Survey of phonon-limited resistivity at 300 K and electron mean free path at 300 K in crystals that contain molybdenum

The table lists the phonon-limited resistivity at 300 K and electron mean free path at 300 K of 12 crystals that contain molybdenum, calculated with PBEsol in the unnamed plane-wave code.

```
crystal	structure	resistivity from phonons at 300 K (μΩ cm)	electron mean free path at 300 K (nm)
NbMo3	Cmmm	5.09	16.46
WMoSiGe	P3m1	16.55	12.45
ZrTiIrMo	F-43m	25.27	4.58
W4Mo	R-3m	5.44	15.83
VMoN2	Imm2	12.36	7.77
WMoSi3Ge	P4mm	14.16	36.16
HfMoPC	P3m1	51.61	3.55
Mo2P3	P-6m2	26.54	10.25
ZrMo2	cubic Laves	12.85	9.44
CoCuRhMo	I-4m2	26.73	3.96
V2Mo	cubic Laves	19.89	6.57
Ru3Mo	Cu3Au type	10.55	6.87
```

The phonon-limited resistivity at 300 K ranges from 5.09 μΩ cm for NbMo3 to 51.61 μΩ cm for HfMoPC. The electron mean free path at 300 K and the phonon-limited resistivity at 300 K broadly move in opposite directions across the table. Compare WMoSiGe and Ru3Mo. The electron mean free path at 300 K is longer for WMoSiGe (12.45 nm) than for Ru3Mo (6.87 nm), while the phonon-limited resistivity at 300 K is higher for WMoSiGe (16.55 μΩ cm) than for Ru3Mo (10.55 μΩ cm).